Maximum shift of a host atom, outward shift of the neighbours and defect formation energy of magnesium vacancies

The table below lists the maximum shift of a host atom, outward shift of the neighbours and defect formation energy of 6 magnesium vacancies, all calculated with LDA in SIESTA 5.4.2.

```
crystal,crystal structure,defect,max. shift of a host atom (Å),mean outward shift of neighbours (Å),defect formation energy (eV)
MgZnO2,Cm,"Mg vacancy (site 1 of 3), cell of 23 atoms",0.620,0.22,8.9
MgZnF4,Cmmm,"Mg vacancy, −2% biaxial strain in the (001) plane, cell of 23 atoms",0.137,0.11,12.8
KMgF3,cubic perovskite,"Mg vacancy, cell of 39 atoms",0.092,0.05,13.5
MgCd2S3,P3m1,"Mg vacancy, cell of 23 atoms",0.250,-0.10,5.9
Mg6SnAs,Amm2,"Mg vacancy (next to 10 Mg and 2 Sn), cell of 31 atoms",0.917,-0.13,0.4
CaMg3H8,Immm,"Mg vacancy (site 2 of 2), cell of 23 atoms",0.797,-0.17,3.5
```

Of all the crystals listed, the Mg vacancy in KMgF3 has the highest defect formation energy (13.5 eV) and the Mg vacancy in Mg6SnAs the lowest (0.4 eV). If we compare the defect formation energy with the maximum shift of a host atom, the one generally rises as the other falls, though not in every case. The Mg vacancy in MgZnO2 does not fit this tendency: its defect formation energy is higher than that of the Mg vacancy in MgCd2S3 (8.9 eV against 5.9 eV), yet its maximum shift of a host atom is larger (0.620 Å against 0.250 Å).